**Results for crystals that contain chlorine: mean nearest-neighbour distance, elastic constant C33 and bulk modulus**

Using SevenNet 0.13.0 with SevenNet-l3i5+D3(BJ), we computed the mean nearest-neighbour distance, elastic constant C33 and bulk modulus of 15 crystals that contain chlorine. The table gives the values.

| crystal | structure | mean nearest-neighbour distance (Å) | C33 (GPa) | bulk modulus (GPa) |
|---|---|---|---|---|
| CsRbCl2 | P4/mmm | 3.5033 | 39 | 18.4 |
| Cs2PbI3Cl3 | R3m | 2.9994 | 20 | 12.7 |
| Cs2SnI3Cl3 | R3m | 2.9166 | 20 | 11.9 |
| Cs2HfI3Cl3 | R3m | 2.9131 | 20 | 11.4 |
| InBiPCl | R3m | 2.8781 | 49 | 37.4 |
| Cs2GeI3Cl3 | R3m | 2.8002 | 21 | 13.0 |
| Rb3Cr2Cl9 | P6_3/mmc | 2.5662 | 30 | 15.2 |
| Na5Cl4F | I4/mmm | 2.5612 | 71 | 26.4 |
| Mg2PCl | R3m | 2.4391 | 61 | 52.9 |
| Zr2BrN2Cl | R3m | 2.3734 | 47 | 55.0 |
| Zn2PCl | P3m1 | 2.3451 | 36 | 34.0 |
| PCl3 | P6_3 | 2.0722 | 6 | 6.1 |
| YBe2N2Cl | P-6m2 | 1.9965 | 426 | 139.5 |
| Be2InN2Cl | P-6m2 | 1.9467 | 436 | 191.0 |
| KCdCClO3 | P-6m2 | 1.8966 | 71 | 48.1 |

- Of the crystals in the table, Be2InN2Cl had the highest elastic constant C33 (436 GPa) and PCl3 the lowest elastic constant C33 (6 GPa).
- Crystals with a higher bulk modulus mostly had a higher elastic constant C33 as well, though not in every case.
- The trend did not hold for Zr2BrN2Cl and Na5Cl4F: Zr2BrN2Cl had the higher bulk modulus (55.0 GPa, against 26.4 GPa for Na5Cl4F), but its elastic constant C33, 47 GPa, was lower than that of Na5Cl4F, 71 GPa.
- The 3 crystals that contain nitrogen had a mean elastic constant C33 of 303 GPa, the others one of 37 GPa.